# Gap between filled and empty levels and maximum shift of a host atom of tellurium vacancies

The table lists the gap between filled and empty levels and maximum shift of a host atom of 12 tellurium vacancies, all calculated with PBE+D3(BJ) in VASP 6.6.1.

| crystal | crystal structure | defect | gap between filled and empty levels (eV) | max. shift of a host atom (Å) |
|---|---|---|---|---|
| Rb2Te | antifluorite | Te vacancy, cell of 23 atoms | 0.56 | 0.02 |
| Bi5SbTe9 | Cm | Te vacancy (site 2 of 6), cell of 29 atoms | 0.32 | 0.45 |
| BiSbTe3 | R3m | Te vacancy (next to 3 Sb), cell of 34 atoms | 0.24 | 0.13 |
| In4Te2SeS | P3m1 | Te vacancy (site 2 of 2), cell of 31 atoms | 0.22 | 0.35 |
| ScSb3Te4Se2 | R3m | Te vacancy (site 3 of 4), cell of 29 atoms | 0.19 | 0.39 |
| WTeS | P-3m1 | Te vacancy, −2.25% biaxial strain in the (0001) plane, cell of 23 atoms | 0.11 | 0.13 |
| BiSbTe2 | P3m1 | Te vacancy (site 1 of 6), cell of 35 atoms | 0.05 | 0.13 |
| Sb2Te2S | P3m1 | Te vacancy (site 2 of 6), cell of 44 atoms | 0.02 | 0.32 |
| Sb2Te3 | R-3m | Te vacancy (3-fold site), −1% biaxial strain in the (0001) plane, cell of 34 atoms | 0.00 | 0.22 |
| ScSb3Te6 | R3m | Te vacancy (site 3 of 6), cell of 29 atoms | 0.00 | 0.32 |
| Sb2TeSe2 | R-3m | Te vacancy, cell of 34 atoms | 0.00 | 0.31 |
| Sb4Te5Se | C2/m | Te vacancy (site 3 of 3), cell of 29 atoms | 0.00 | 0.27 |

The mean gap between filled and empty levels is 0.09 eV for the 9 crystals that contain antimony and 0.30 eV for those that do not. Knowing the gap between filled and empty levels of one of these crystals tells us little about its maximum shift of a host atom.